Ionisation energy, electron affinity and minimum direct gap computed for films with (11-20) faces

10 films with (11-20) faces were calculated with r2SCAN in the unnamed code. The table gives their ionisation energy, electron affinity and minimum direct gap.

```
crystal            crystal structure              film  ionisation energy (eV)  electron affinity (eV)  minimum direct gap (eV)
Ga5As3P2(11-20)                  R3m             5.9 Å                    5.41                   4.828                    0.809
Si3Ge(11-20)                     R3m  11.6 Å, H-capped                    4.70                   3.543                    1.154
Ga2SbAs(11-20)                  P3m1             6.3 Å                    5.25                   4.533                    1.191
Al3InBAs5(11-20)                 R3m             7.9 Å                    5.32                   4.080                    1.398
SnPbSe2(11-20)                  R-3m             4.3 Å                    4.83                   3.304                    1.625
CdHgTeS(11-20)                   R3m             4.5 Å                    5.68                   3.818                    1.859
Zn2Cd2SeS3(11-20)                R3m             8.0 Å                    6.18                   3.933                    2.243
MgCdS2(11-20)                   P3m1            12.2 Å                    6.50                   3.699                    2.806
Zn2BeSe2S(11-20)                P3m1             9.5 Å                    6.03                   3.220                    2.893
MgCN2(11-20)                P6_3/mmc             4.9 Å                    5.11                   1.852                    3.340
```

Crystals with a larger electron affinity mostly have a smaller minimum direct gap. Counterexample: Zn2Cd2SeS3(11-20), electron affinity 3.933 eV, minimum direct gap 2.243 eV, against Si3Ge(11-20), electron affinity 3.543 eV, minimum direct gap 1.154 eV. The electron affinity is larger for Zn2Cd2SeS3(11-20), the minimum direct gap larger.

The 3 crystals that contain arsenic have a mean minimum direct gap of 1.133 eV, the others one of 2.274 eV. The minimum direct gap is largest for MgCN2(11-20) at 3.340 eV and smallest for Ga5As3P2(11-20) at 0.809 eV.